# Computed band gap and volume per atom for crystals that contain silicon

Calculated values of band gap and volume per atom for 15 crystals that contain silicon are collected in the table. The calculations used PBE+D3 in CP2K 2026.2. The column of mean atomic mass follows from the formula alone.

```
crystal             mean atomic mass (u)  band gap (eV)  volume per atom (Å³)
Si9Ge2C (P3m1)                        34          0.000                  19.2
CaSi6 (Cmcm)                          30          0.000                  18.2
SiP2 (Pa-3)                           30          0.000                  15.6
GeSiC2 (C2/m)                         31          0.000                  11.3
SiGe9 (I-4m2)                         68          0.000                  23.5
Si7Ge3C4 (Cm)                         33          0.000                  14.2
SiGe3 (P3m1)                          61          0.000                  22.7
BaSiGe (R3m)                          79          0.000                  28.2
BaAlSiH (P3m1)                        48          0.819                  20.9
Li2HgSiTe4 (I-42m)                    94          0.832                  29.8
SiGeO4 (Cmmm)                         27          2.531                   8.9
SnSiO4 (F-43m)                        35          2.694                  22.7
Si2GeSnO8 (P3)                        31          3.240                  17.8
Si2GeO6 (C222)                        25          4.451                  14.7
SiO2 (Fddd)                           20          6.834                  13.8
```

A tendency is clear: where the mean atomic mass is higher, the volume per atom is mostly larger too. Compare Si7Ge3C4 with CaSi6: Si7Ge3C4 has the higher mean atomic mass, 33 u against 30 u, and still its volume per atom (14.2 Å³) is smaller than that of CaSi6 (18.2 Å³). At the top of the range, Li2HgSiTe4 reaches a volume per atom of 29.8 Å³. At the bottom stands SiGeO4 with 8.9 Å³.